**Calculated shear modulus, volume per atom and density of crystals that contain lithium**

The shear modulus, volume per atom and density given here for 20 crystals that contain lithium were obtained by calculation, with PBE as the method and VASP as the code.

| crystal | structure | shear modulus (GPa) | volume per atom (Å³) | density (g/cm³) |
|---|---|---|---|---|
| K2LiAlF6 | Fm-3m | 22.61 | 12.68 | 2.960 |
| Ba2Li2AsP | Pmm2 | 23.63 | 26.61 | 4.103 |
| NaLiAl2Se4 | P4/mmm | 31.34 | 19.69 | 4.215 |
| Li2AlTl | Heusler | 17.79 | 18.24 | 5.581 |
| NaLiH4Cl2O2 | Cmcm | 11.79 | 13.03 | 1.744 |
| Li2AgSn | Heusler | 17.71 | 17.39 | 5.739 |
| LiMgP | Pnma | 38.90 | 15.88 | 2.169 |
| SrLi4Te2Br2 | P4/mmm | 6.26 | 30.09 | 3.252 |
| Li2HfWO6 | R3 | 82.80 | 10.91 | 7.186 |
| Li3NbS4 | P-43m | 6.73 | 28.22 | 1.779 |
| LiMg2Ag3 | P-3m1 | 18.52 | 17.80 | 5.894 |
| LiPd | CsCl type | 29.63 | 13.38 | 7.036 |
| LiBS2 | I-42d | 39.21 | 14.88 | 2.285 |
| Li6IClO2 | P4/mmm | 32.96 | 13.08 | 2.997 |
| LiIn2Ru | Heusler | 41.41 | 17.34 | 8.084 |
| Li2TaPO6 | P4/m | 132.10 | 9.71 | 5.503 |
| Li4Zn4AsP3 | P-43m | 48.07 | 16.30 | 3.881 |
| LiBiO3 | R-3c | 61.89 | 12.43 | 7.051 |
| LiAgSe | half-Heusler | 16.87 | 20.47 | 5.239 |
| Li2AlBS4 | I-4 | 28.55 | 17.56 | 2.127 |

The two properties tend to move in opposite directions: where the volume per atom is larger, the shear modulus is usually lower. A counterexample appears with NaLiAl2Se4 and NaLiH4Cl2O2: with 19.69 Å³ against 13.03 Å³, NaLiAl2Se4 has the larger volume per atom, and still its shear modulus is higher, at 31.34 GPa compared with 11.79 GPa. The tendency is broken by LiIn2Ru and K2LiAlF6 as well, since LiIn2Ru has the larger volume per atom (17.34 Å³ against 12.68 Å³) while its shear modulus, 41.41 GPa, is higher than the 22.61 GPa of K2LiAlF6. The highest shear modulus in this set belongs to Li2TaPO6 (132.10 GPa), and the lowest shear modulus belongs to SrLi4Te2Br2 (6.26 GPa). For the 5 entries that contain oxygen, the shear modulus averages 64.31 GPa, compared with 25.82 GPa for all other entries.